# Computed band gap and maximum atomic spin moment, crystals that contain sulfur

For 9 crystals that contain sulfur, the table shows band gap and maximum atomic spin moment. These are results of PBEsol calculations run in SIESTA 5.4.2. Relaxation of the structures was done first, with r2SCAN. Mean atomic mass is not a calculated result. It follows from the formula.

| crystal | structure | band gap (eV) | mean atomic mass (u) | max. spin moment of an atom (μB) |
|---|---|---|---|---|
| Cs2MnS2 | Ibam | 1.2 | 76.98 | 4.5 |
| Mn4Hg2SeS5 | P3m1 | 0.0 | 71.68 | 4.6 |
| Rb2MnS2 | Ibam | 1.1 | 58.00 | 4.5 |
| Cr2CdS4 | spinel | 0.4 | 49.23 | 3.1 |
| Ti2Cr2CuAgS8 | Imm2 | 0.0 | 44.83 | 2.8 |
| MnCr2S4 | spinel | 0.3 | 41.02 | 4.4 |
| CoS2 | Pa-3 | 0.0 | 41.02 | 0.8 |
| MnS2 | Pa-3 | 0.0 | 39.69 | 1.2 |
| MgCr2S4 | spinel | 0.9 | 36.65 | 3.1 |

As a rule, though with exceptions, a crystal with a higher mean atomic mass here also has a larger maximum atomic spin moment. Not every pair follows the tendency. CoS2 has a higher mean atomic mass than MgCr2S4 (41.02 u and 36.65 u), but its maximum atomic spin moment is smaller (0.8 μB and 3.1 μB). Of the crystals listed, Mn4Hg2SeS5 has the largest maximum atomic spin moment (4.6 μB). The smallest belongs to CoS2 (0.8 μB).